### Defect formation energy and outward shift of the neighbours in a set of point defects in crystals that contain cobalt

Below are the defect formation energy and outward shift of the neighbours of 10 point defects in crystals that contain cobalt. They were calculated with MACE-MPA-0. The program was MACE.

| crystal | crystal structure | defect | defect formation energy (eV) | mean outward shift of neighbours (Å) |
|---|---|---|---|---|
| Co2NiSi6 | P-3m1 | Co vacancy, cell of 35 atoms | 2.7 | -0.067 |
| TiNbCo4 | F-43m | Ti vacancy, cell of 23 atoms | 2.8 | -0.034 |
| CoNi3Si8 | Pm-3m | Ni vacancy, cell of 23 atoms | 2.5 | -0.077 |
| TiVCo2Si2 | Pmn2_1 | Si-on-Co antisite (site 2 of 2), cell of 24 atoms | 0.9 | 0.139 |
| CoPt | P4/mmm | Pt vacancy, cell of 31 atoms | 1.8 | -0.065 |
| Co2CuS4 | spinel | Co-on-Cu antisite, cell of 28 atoms | -0.1 | -0.102 |
| Al4CoRu | R-3m | Al vacancy (10-fold site), cell of 23 atoms | 2.1 | -0.099 |
| Fe3CoNi8 | Cmmm | Ni vacancy (site 2 of 3), cell of 23 atoms | 1.7 | -0.025 |
| CoNi2S4 | spinel | Ni vacancy, cell of 27 atoms | 2.2 | 0.034 |
| CoNiSi4 | P4/mmm | Ni-on-Si antisite, cell of 24 atoms | 0.3 | -0.027 |

Knowing the defect formation energy of a crystal here says little about its outward shift of the neighbours.

We consider neutral defects only. Each energy assumes that atoms are exchanged with the pure elements.